Minimum direct gaps for a set of crystals that contain molybdenum

Please find below the minimum direct gaps of 9 crystals that contain molybdenum, which I calculated with LDA in Elk 10.4.9. The crystal structures had been relaxed beforehand with rVV10. The column for mean atomic mass requires no calculation, since it follows from the formula.

| crystal | structure | minimum direct gap (eV) | mean atomic mass (u) |
|---|---|---|---|
| MoS2 | P6_3/mmc | 1.5 | 53 |
| MoTe2 | P6_3/mmc | 0.9 | 117 |
| MoSe2 | R3m | 1.4 | 85 |
| WMoTe4 | P-6m2 | 0.8 | 132 |
| MoS2 | R3m | 1.6 | 53 |
| MoSe2 | P6_3/mmc | 1.3 | 85 |
| MoTe2 | R3m | 1.0 | 117 |
| WMoS4 | P-6m2 | 1.4 | 68 |
| WMoSe4 | P-6m2 | 1.2 | 99 |

There is a general tendency for the mean atomic mass to be lower where the minimum direct gap is larger. The minimum direct gap ranges from 0.8 eV for WMoTe4 to 1.6 eV for MoS2 (R3m).